The table lists the minimum optical phonon frequency, elastic constant C33, phonon-limited hole mobility at 300 K and c-axis phonon-limited electron mobility at 300 K of 8 crystals that contain gallium, as calculated at the PBEsol level with Quantum ESPRESSO. Mobilities combine HSE06 bands (VASP) with GGA electron–phonon couplings (Quantum ESPRESSO).

```
crystal	structure	min. optical phonon at Γ (cm⁻¹)	C33 (GPa)	hole mobility at 300 K (cm²/(V s))	c-axis phonon-limited electron mobility at 300 K (cm²/(V s))
Al2GaN3	P3m1	145.2	425.15	32	482
GaAl3N4	P-4m2	182.8	278.49	32	631
GaAlN2	R3m	175.8	412.52	60	1320
AlGa2BN4	P-42m	199.1	333.00	74	932
GaInN2	R3m	102.5	318.28	86	2797
GaInN2	P-4m2	145.6	219.39	121	2689
GaInP2	R3m	62.2	149.43	220	1771
CaGaSiH	P3m1	161.0	69.56	414	166
```

Where the phonon-limited hole mobility at 300 K is higher, the elastic constant C33 is mostly lower. AlGa2BN4 goes against this: its phonon-limited hole mobility at 300 K is higher than that of GaAl3N4 (74 cm²/(V s) against 32 cm²/(V s)), yet its elastic constant C33 is higher (333.00 GPa against 278.49 GPa). A mean elastic constant C33 of 362.29 GPa is obtained for the 4 crystals that contain aluminium, compared with 189.16 GPa for the rest. Of all entries, Al2GaN3 has the highest elastic constant C33 and CaGaSiH the lowest, with 425.15 GPa and 69.56 GPa respectively.